I calculated the density, volume per atom and formation energy of 9 crystals that contain oxygen with TPSS, using VASP 6.6.1, and the values are collected in the table below. The mean atomic mass is not something I calculated. It follows directly from the formula.

```
crystal	structure	density (g/cm³)	volume per atom (Å³)	mean atomic mass (u)	formation energy (eV/atom)
Y6O	P-31m	4.797	27.2	78	-0.837
Ti6O	P-31m	4.786	15.0	43	-0.843
Sc6O	P-31m	3.285	20.6	41	-0.867
Sr3GaO	Pm-3m	4.255	27.2	70	-1.261
Ba2AlOsO6	Fm-3m	7.820	12.5	59	-2.349
LiAlO2	I4_1/amd	3.478	7.9	16	-2.798
LiYO2	I4_1/amd	4.166	12.7	32	-2.990
YScTaNbO8	P2	5.984	12.4	45	-3.145
YAlO3	cubic perovskite	5.401	10.1	33	-3.356
```

I see a general trend: a larger volume per atom usually comes with a higher formation energy. Compare Sr3GaO with Ti6O. The volume per atom of Sr3GaO is 27.2 Å³, that of Ti6O 15.0 Å³, but the formation energy of Sr3GaO, -1.261 eV/atom, is lower than that of Ti6O, -0.843 eV/atom. I see this again for YScTaNbO8 against LiAlO2. The values of 12.4 Å³ and 7.9 Å³ make YScTaNbO8 the one with the larger volume per atom, whereas its formation energy, at -3.145 eV/atom, is lower than the value for LiAlO2, -2.798 eV/atom. If I take only the 3 crystals that contain aluminium, the formation energy averages -2.834 eV/atom. The others average -1.657 eV/atom.